## Calculated minimum direct gaps for crystals of space group Cm

For 12 crystals of space group Cm, the table gives the minimum direct gaps calculated with r2SCAN in GPAW. Structures used here come from an earlier relaxation with PBEsol. Unlike the other columns, the mean atomic mass comes directly from the formula.

| crystal | mean atomic mass (u) | minimum direct gap (eV) |
|---|---|---|
| In3SbAsP | 95.4 | 0.2 |
| In7SbAs2P4 | 85.7 | 0.3 |
| In7As3P4 | 82.3 | 0.6 |
| GaAlAs2 | 61.6 | 1.4 |
| Al2Ga4As5P | 61.5 | 1.5 |
| Ga7As3P4 | 59.8 | 1.8 |
| Al5InAs6 | 58.3 | 2.0 |
| Al2GaAs2P | 50.8 | 2.0 |
| Al2Ga4AsP5 | 46.9 | 1.8 |
| Al7As3P4 | 38.4 | 2.1 |
| GaAlN2 | 31.2 | 3.6 |
| Al2PN | 24.7 | 1.0 |

Minimum direct gap ranges from 0.2 eV for In3SbAsP to 3.6 eV for GaAlN2. In most cases, the crystals whose mean atomic mass is higher have a smaller minimum direct gap. Al5InAs6 and Al2PN go against this tendency. The mean atomic mass of Al5InAs6 is higher (58.3 u against 24.7 u), but its minimum direct gap is larger (2.0 eV against 1.0 eV). The series Al7As3P4 2.1 eV, Ga7As3P4 1.8 eV, In7As3P4 0.6 eV changes one element down a group, and each step lowers the minimum direct gap.